Below are the ionisation energy, band gap and electron affinity of 14 single layers. All values were calculated with PBEsol, using VASP 6.6.1.

```json
[
  {"crystal": "CaH2O2", "ionisation energy (eV)": 4.83, "band gap (eV)": 3.7, "electron affinity (eV)": 1.12},
  {"crystal": "MgH2O2", "ionisation energy (eV)": 4.42, "band gap (eV)": 3.3, "electron affinity (eV)": 1.12},
  {"crystal": "TlI", "ionisation energy (eV)": 5.14, "band gap (eV)": 2.5, "electron affinity (eV)": 2.63},
  {"crystal": "Al6TeSe5", "ionisation energy (eV)": 5.12, "band gap (eV)": 1.9, "electron affinity (eV)": 3.24},
  {"crystal": "Mg2GeBr6", "ionisation energy (eV)": 6.38, "band gap (eV)": 3.0, "electron affinity (eV)": 3.33},
  {"crystal": "AlIn2Se3", "ionisation energy (eV)": 5.96, "band gap (eV)": 1.9, "electron affinity (eV)": 4.03},
  {"crystal": "TaIrTe4", "ionisation energy (eV)": 4.44, "band gap (eV)": 0.0, "electron affinity (eV)": 4.37},
  {"crystal": "SrSbSe3", "ionisation energy (eV)": 5.95, "band gap (eV)": 1.3, "electron affinity (eV)": 4.65},
  {"crystal": "ZrPt3Se8", "ionisation energy (eV)": 5.38, "band gap (eV)": 0.5, "electron affinity (eV)": 4.92},
  {"crystal": "Bi5SbSe9", "ionisation energy (eV)": 5.77, "band gap (eV)": 0.7, "electron affinity (eV)": 5.06},
  {"crystal": "CdNi2Br6", "ionisation energy (eV)": 6.03, "band gap (eV)": 0.8, "electron affinity (eV)": 5.22},
  {"crystal": "ZrHfSe3S", "ionisation energy (eV)": 5.62, "band gap (eV)": 0.4, "electron affinity (eV)": 5.26},
  {"crystal": "HfSnO4", "ionisation energy (eV)": 8.12, "band gap (eV)": 2.8, "electron affinity (eV)": 5.32},
  {"crystal": "MgNiCl4", "ionisation energy (eV)": 6.72, "band gap (eV)": 1.1, "electron affinity (eV)": 5.58}
]
```

A larger electron affinity generally goes with a higher ionisation energy. Compare ZrHfSe3S with Mg2GeBr6: the electron affinity is 5.26 eV and 3.33 eV, so ZrHfSe3S has the larger electron affinity. The ionisation energy of ZrHfSe3S (5.62 eV) is nevertheless lower than that of Mg2GeBr6 (6.38 eV). Likewise, TaIrTe4 has a larger electron affinity than TlI (4.37 eV vs. 2.63 eV) and nevertheless a lower ionisation energy (4.44 eV vs. 5.14 eV).